Computed effective hole mass and minimum direct gap for a set of crystals of space group C2/m

The effective hole mass and minimum direct gap given below for 8 crystals of space group C2/m were obtained from PBEsol calculations performed with SIESTA. The atomic positions and cell parameters used were those obtained from a previous PBE relaxation. The mean atomic mass listed in the table is not a calculated quantity but follows directly from the chemical formula.

```
crystal     mean atomic mass (u)  hole mass (mₑ)  minimum direct gap (eV)
Al2Ga2SiO8                 26.88           3.422                    3.102
ScAlO3                     23.99           2.215                    3.970
Ca4TeCI2                   69.22           1.898                    1.110
V2Zn2O7                    31.33           1.819                    2.555
ZrPt2SnS8                  71.38           0.876                    0.792
Ba2YCu5S6                  62.40           0.717                    1.082
Sc2AlInN4                  35.97           0.644                    1.796
YAl3N4                     28.23           0.520                    2.141
```

Crystals with a higher mean atomic mass generally have a smaller minimum direct gap, although the trend is not without exceptions. The trend does not hold for Ca4TeCI2 and Ba2YCu5S6. The mean atomic mass is higher for Ca4TeCI2 (69.22 u) than for Ba2YCu5S6 (62.40 u), but the minimum direct gap of Ca4TeCI2, 1.110 eV, is larger than the 1.082 eV of Ba2YCu5S6. A mean minimum direct gap of 3.209 eV is found for the 3 crystals that contain oxygen, and a mean of 1.384 eV for all others. The values of minimum direct gap span the interval between 0.792 eV, for ZrPt2SnS8, and 3.970 eV, for ScAlO3.